**Change in volume per atom, distance to the site's neighbours and substitution energy of copper-doped crystals**

The table below lists the change in volume per atom, distance to the site's neighbours and substitution energy of 10 copper-doped crystals, all calculated with MACE-MPA-0 in MACE.

```json
[
  {"crystal": "In2Ag", "crystal structure": "I4/mcm", "defect": "Cu-doped, cell of 24 atoms", "change in volume (%)": -1.7, "mean distance to neighbours (Å)": 2.889, "substitution energy (eV)": 0.175},
  {"crystal": "Zn2Cd2HgS5", "crystal structure": "R3m", "defect": "Cu-doped, cell of 40 atoms", "change in volume (%)": -0.3, "mean distance to neighbours (Å)": 2.392, "substitution energy (eV)": 1.302},
  {"crystal": "FeIr4", "crystal structure": "I4/m", "defect": "Cu-doped, cell of 30 atoms", "change in volume (%)": 0.0, "mean distance to neighbours (Å)": 2.718, "substitution energy (eV)": 0.750},
  {"crystal": "Sn", "crystal structure": "diamond", "defect": "Cu-doped, cell of 32 atoms", "change in volume (%)": -1.8, "mean distance to neighbours (Å)": 2.590, "substitution energy (eV)": 0.699},
  {"crystal": "YZn", "crystal structure": "CsCl type", "defect": "Cu-doped, cell of 32 atoms", "change in volume (%)": -0.4, "mean distance to neighbours (Å)": 3.059, "substitution energy (eV)": 0.264},
  {"crystal": "NbCr2", "crystal structure": "cubic Laves", "defect": "Cu-doped, cell of 24 atoms", "change in volume (%)": -0.1, "mean distance to neighbours (Å)": 2.535, "substitution energy (eV)": 0.668},
  {"crystal": "KAgMo2C2", "crystal structure": "P-6m2", "defect": "Cu-doped, cell of 24 atoms", "change in volume (%)": -0.9, "mean distance to neighbours (Å)": 3.028, "substitution energy (eV)": 0.316},
  {"crystal": "NiB", "crystal structure": "Cmcm", "defect": "Cu-doped, cell of 24 atoms", "change in volume (%)": 0.7, "mean distance to neighbours (Å)": 2.200, "substitution energy (eV)": 1.163},
  {"crystal": "SiC", "crystal structure": "P3m1", "defect": "Cu-doped, cell of 70 atoms", "change in volume (%)": 0.4, "mean distance to neighbours (Å)": 2.034, "substitution energy (eV)": 3.507},
  {"crystal": "Ni", "crystal structure": "fcc", "defect": "Cu-doped, cell of 27 atoms", "change in volume (%)": 0.3, "mean distance to neighbours (Å)": 2.503, "substitution energy (eV)": 0.189}
]
```

For change in volume per atom, the extremes are Cu-doped NiB (0.7 %), with the largest value, and Cu-doped Sn (−1.8 %), with the smallest value. Crystals with a larger change in volume per atom tend to have a smaller distance to the site's neighbours, though there are exceptions. Exceptions exist. Take Cu-doped YZn: its change in volume per atom, −0.4 %, is larger than that of Cu-doped Sn, −1.8 %. Yet its distance to the site's neighbours, 3.059 Å, is larger than that of Cu-doped Sn, 2.590 Å. Every defect is neutral. The energies count atoms as exchanged with the pure elements.